Maximum shift of a host atom, outward shift of the neighbours and defect formation energy across a set of point defects in crystals that contain silver

The table lists maximum shift of a host atom, outward shift of the neighbours and defect formation energy for 8 point defects in crystals that contain silver. All values were calculated with PET-OMAD-S in UPET 0.3.1.

| crystal | crystal structure | defect | max. shift of a host atom (Å) | mean outward shift of neighbours (Å) | defect formation energy (eV) |
|---|---|---|---|---|---|
| CdAg3 | P6_3/mmc | Ag-on-Cd antisite, cell of 24 atoms | 0.0 | 0.0 | 0.0 |
| Cu2Ag10Sn3Sb | Pm | Ag vacancy (site 6 of 10), cell of 31 atoms | 0.1 | 0.0 | 0.4 |
| Ag2Au7 | P-31m | Ag vacancy, cell of 26 atoms | 0.1 | 0.0 | 0.6 |
| InAgAu3 | P3m1 | Ag vacancy, cell of 29 atoms | 0.2 | −0.1 | 0.7 |
| AgPt3 | Cmmm | Ag vacancy, +0.5% biaxial strain in the (110) plane, cell of 31 atoms | 0.1 | −0.1 | 1.2 |
| Cu3Ag | Cu3Au type | Ag vacancy, cell of 31 atoms | 0.1 | −0.1 | 1.2 |
| AgBiSe2 | R-3m | Bi vacancy, cell of 27 atoms | 0.3 | 0.2 | 1.6 |
| TaAgO3 | R-3c | Ag-on-Ta antisite, cell of 30 atoms | 0.7 | 0.2 | 11.4 |

The largest maximum shift of a host atom in the table is that of the Ag-on-Ta antisite in TaAgO3, 0.7 Å. The smallest is that of the Ag-on-Cd antisite in CdAg3, 0.0 Å. The maximum shift of a host atom and the defect formation energy mostly rise together. Where the maximum shift of a host atom is larger, the defect formation energy is usually higher too. The tendency does not hold for every pair. For the Ag vacancy in InAgAu3, the maximum shift of a host atom is larger than for the Ag vacancy in AgPt3 (0.2 Å and 0.1 Å), but the defect formation energy is lower (0.7 eV and 1.2 eV).

Each defect is neutral. Its energy is computed for exchange of atoms with the pure elements.